For 14 crystals of two elements, the density and volume per atom are given in the following table. The values were obtained from calculations with RPBE+D4 in VASP 6.6.1. Unlike the other values, the mean atomic mass is not a calculated result. It is taken from the formula.

```
crystal,structure,mean atomic mass (u),density (g/cm³),volume per atom (Å³)
PbTe,rock salt,167,8.2,33.71
PbSe,rock salt,143,8.2,28.84
PbSe,CsCl type,143,9.2,25.74
CsI,CsCl type,130,4.2,51.69
TaAs,I4_1md,128,12.4,17.20
BaS,rock salt,85,4.2,33.40
AlRu,CsCl type,64,8.1,13.11
GaP,wurtzite,50,4.3,19.64
ZnS,zinc blende,49,4.2,19.31
BAs,zinc blende,43,5.4,13.22
AlFe,CsCl type,41,6.0,11.45
TiAl,CsCl type,37,3.9,15.80
NiO,rock salt,37,6.6,9.43
BN,P6_3/mmc,12,2.5,8.34
```

The smallest volume per atom in this set, 8.34 Å³, belongs to BN, and the largest volume per atom, 51.69 Å³, belongs to CsI. As a rule, crystals with a larger volume per atom are seen to have a higher mean atomic mass as well, although there are exceptions. An exception to this tendency is formed by BaS and PbSe (CsCl type). The volume per atom of BaS is larger (33.40 Å³ against 25.74 Å³), yet its mean atomic mass (85 u) is lower than that of PbSe (CsCl type) (143 u).